Results for crystals of 5 elements: effective electron mass and band gap

VASP 6.6.1 calculations at the mBJ level provide the effective electron mass and band gap listed here for 14 crystals of 5 elements. Before these calculations, all structures were relaxed with PBE.

```
crystal         structure  electron mass (mₑ)  band gap (eV)
ZrHfTiGeO8           Pmmm                0.56           2.89
MgZn2CdSn2O8           Pm                0.34           2.66
ScAlGa6In4N12          Cm                0.21           1.63
Y2Sc2AlInN6            C2                0.51           2.03
ScAl4GaIn2N8           Cm                0.30           2.88
Mg3Zn3Hg2Se4S4         P1                0.25           2.22
Al4GaIn3As2P6          Cm                0.22           1.84
Mg2ZnHgTe3Se         Aem2                0.19           1.69
BaTeCNCl           P2_1/m                1.91           3.32
RbZn2BO3F2            R32                0.71           6.41
RbBe2BO3F2            R32                0.65           9.78
HfSi2Ge2Sn3O16       Pmm2                0.32           3.06
MgSn2Pb2Te2Se3         Cm                0.31           0.78
Mg4Zr2SiSnN8           P1                0.56           3.52
```

With 1.91 mₑ, BaTeCNCl has the largest effective electron mass listed, while Mg2ZnHgTe3Se has the smallest at 0.19 mₑ. Crystals with a larger effective electron mass mostly have a larger band gap as well. Against the tendency, Y2Sc2AlInN6 has a larger effective electron mass than ScAl4GaIn2N8 (0.51 mₑ against 0.30 mₑ) and still a band gap that is smaller, 2.03 eV against 2.88 eV. Averaged over the 3 crystals that contain tellurium, the effective electron mass is 0.80 mₑ. For the rest it is 0.42 mₑ.